Using VASP 6.6.1 at the r2SCAN+D3(BJ) level, we obtain the distance to the site's neighbours and change in volume per atom for 14 phosphorus-doped crystals that contain tellurium. The table below summarizes them.

| crystal | crystal structure | defect | mean distance to neighbours (Å) | change in volume (%) |
|---|---|---|---|---|
| Mo4TeSe5S2 | P3m1 | P-doped, cell of 36 atoms | 2.418 | -0.5 |
| Ga4Te3Se | P3m1 | P-doped, cell of 32 atoms | 2.333 | -3.1 |
| ZrHf2Te2Se4 | P3m1 | P-doped, cell of 36 atoms | 2.547 | -1.6 |
| InTe | R3m | P-doped, cell of 28 atoms | 2.527 | -2.8 |
| Sb4Te5Se | P2/m | P-doped, cell of 40 atoms | 2.893 | -2.0 |
| GaTe | P-6m2 | P-doped, cell of 32 atoms | 2.354 | -3.0 |
| WMoTeS3 | P3m1 | P-doped, cell of 24 atoms | 2.436 | -0.7 |
| Mo2TeSe2S | P3m1 | P-doped, cell of 36 atoms | 2.432 | -1.4 |
| Ga4TeSe2S | P3m1 | P-doped, cell of 32 atoms | 2.317 | -1.7 |
| MoTeS | P6_3mc | P-doped, cell of 24 atoms | 2.407 | -0.7 |
| WTeSe | P6_3mc | P-doped, cell of 24 atoms | 2.396 | -1.1 |
| VMoTe3Se | P3m1 | P-doped, cell of 24 atoms | 2.376 | -2.1 |
| MoTeSe | R3m | P-doped, cell of 48 atoms | 2.411 | -1.2 |
| BiSbTeSe2 | Cm | P-doped, cell of 30 atoms | 2.689 | -1.9 |

- Among these crystals, P-doped Sb4Te5Se has the largest distance to the site's neighbours, 2.893 Å, and P-doped Ga4TeSe2S the smallest, 2.317 Å.
- The data reveal no systematic link between the distance to the site's neighbours and the change in volume per atom.
- The 3 crystals that contain gallium have a mean distance to the site's neighbours of 2.335 Å, the others one of 2.503 Å.